# Calculated maximum atomic spin moment, layer spacing, density of states near the Fermi level and mean nearest-neighbour distance of sheets that contain titanium

For each of 6 sheets that contain titanium, the table shows the maximum atomic spin moment, layer spacing, density of states near the Fermi level and mean nearest-neighbour distance. These figures were computed with PBE+D3(BJ), using the unnamed plane-wave code.

```
crystal,max. spin moment of an atom (μB),layer spacing (Å),DOS within 0.2 eV of the Fermi level (states/eV per atom),mean nearest-neighbour distance (Å)
NaTiWO4,0.390,10.524,0.43,2.0697
TiVTe4,1.194,6.448,0.57,2.7104
TiBr3,0.811,6.214,0.73,2.5706
Ti2Br3Cl3,0.784,6.049,0.72,2.4763
TiCl3,0.759,5.896,0.68,2.4126
TiVSnS6,0.743,5.565,0.38,2.4013
```

At one end of the maximum atomic spin moment column stands TiVTe4 with 1.194 μB. At the other end stands NaTiWO4 with 0.390 μB. Ranking the crystals by mean nearest-neighbour distance reproduces their ranking by maximum atomic spin moment exactly.